# Crystals that contain lithium: volumes per atom

For 11 crystals that contain lithium, volumes per atom were calculated with PBE+D3, using GPAW. The table gives the results. The mean atomic mass is not a calculated result. It follows from the formula.

```
crystal        structure  mean atomic mass (u)  volume per atom (Å³)
Li2SnPb           P4/mmm                  84.9                  20.7
Li2InPb           P4/mmm                  84.0                  20.2
Li2GaPb           P4/mmm                  72.7                  18.5
Li2AlPb           P4/mmm                  62.0                  18.3
BaLiGaP2           I-4m2                  55.2                  21.1
LiMg2Zn          Heusler                  30.2                  17.5
LiGaO2            P4/mmm                  27.2                   8.6
Li2ZnSi2O6            P2                  21.0                  12.8
LiAlO2            P4/mmm                  16.5                   7.6
Li2O        antifluorite                  10.0                   8.1
LiHO                Cmcm                   8.0                   7.6
```

Sorting by volume per atom brings out a trend. A larger volume per atom generally means a higher mean atomic mass. BaLiGaP2 and Li2InPb go against this. BaLiGaP2 has the larger volume per atom (21.1 Å³ against 20.2 Å³), yet its mean atomic mass is lower: 55.2 u against 84.0 u. Averaged over the 5 crystals that contain oxygen, the volume per atom comes to 8.9 Å³. Over the others it comes to 19.4 Å³.